The following table gives calculated density, formation energy and volume per atom for 10 crystals of space group Pmm2 that contain arsenic. The calculations used PET-OMAD-S as implemented in UPET.

```
crystal      density (g/cm³)  formation energy (eV/atom)  volume per atom (Å³)
AlInBiAs                 5.9                     −0.0622                29.782
Al4SbAs3                 3.9                     −0.3363                24.325
In8SbAs6P                5.5                     −0.1734                28.613
Al2In2Sb3As              5.0                     −0.1275                30.037
GaIn7As4P4               5.2                     −0.2098                26.059
AlIn7As8                 5.4                     −0.2204                27.540
Ga6Sb3AsP2               5.2                     −0.2037                24.493
Ga4SbAs2P                5.2                     −0.2681                23.290
Al6Sb3AsP2               3.7                     −0.2746                24.901
In6Sb3AsP2               5.5                     −0.1067                30.233
```

A higher formation energy tends to go with a larger volume per atom, although not in every case. Ga6Sb3AsP2 has a higher formation energy than AlIn7As8 (−0.2037 eV/atom against −0.2204 eV/atom), yet its volume per atom is smaller, at 24.493 Å³ against 27.540 Å³.